**Calculated net spin moment per atom, mean nearest-neighbour distance and density of crystals of space group P2/c**

For 7 crystals of space group P2/c, the net spin moment per atom, mean nearest-neighbour distance and density given below were calculated with r2SCAN using the unnamed code. The mean atomic mass is not a calculated result but follows from the chemical formula.

| crystal | net moment per atom (μB) | mean nearest-neighbour distance (Å) | mean atomic mass (u) | density (g/cm³) |
|---|---|---|---|---|
| DyTaO4 | 0.833 | 1.98 | 67.91 | 9.13 |
| GdTaO4 | 1.167 | 1.98 | 67.03 | 8.81 |
| CuWO4 | 0.167 | 1.86 | 51.90 | 7.94 |
| NiWO4 | 0.333 | 1.87 | 51.09 | 8.00 |
| NbNiO4 | 0.167 | 1.89 | 35.93 | 5.81 |
| NbFeO4 | 0.833 | 1.92 | 35.46 | 5.40 |
| NbMnO4 | 0.667 | 1.92 | 35.31 | 5.38 |

NbMnO4 has the lowest density (5.38 g/cm³), and DyTaO4 the highest (9.13 g/cm³). Mean atomic mass and density tend to rise together, a higher mean atomic mass mostly going with a higher density. Although the mean atomic mass of CuWO4 is higher than that of NiWO4 (51.90 u against 51.09 u), its density is lower (7.94 g/cm³ against 8.00 g/cm³). A crystal's density follows from two quantities, the mean atomic mass and the volume per atom. Dividing the first, in u, by the second, in Å³, and multiplying by 1.6605 gives the density in g/cm³. Crystals that contain niobium, 3 in number, average a density of 5.53 g/cm³, the others 8.47 g/cm³.